**Density and volume per atom across crystals of space group I4/mcm, computed values**

Each of the 13 crystals of space group I4/mcm in the table was calculated with PBE in GPAW 26.7.0, and the columns give the density and volume per atom that came out.

```
crystal  density (g/cm³)  volume per atom (Å³)
LiInTe2            5.266                 29.72
Mo5Ge3             9.496                 15.25
CdPbTe2            7.789                 30.64
PbS2               6.207                 24.20
CrCdF4             5.007                 13.29
Ta5Si3            12.783                 16.06
Ti5Si3             4.345                 15.46
GaInSe2            5.318                 26.73
Fe5SiB2            6.916                  9.87
NaAuF4             5.462                 15.00
V5Ge3              7.034                 13.95
Nb5Sn3             8.668                 19.65
MgHg2N2            8.645                 17.42
```

We looked for a trend between the density and the volume per atom here and found none worth stating. Density equals the mean atomic mass divided by the volume per atom. With the mass in u and the volume in Å³, multiplying by 1.6605 gives g/cm³. The density spans the range from 4.345 g/cm³ for Ti5Si3 to 12.783 g/cm³ for Ta5Si3.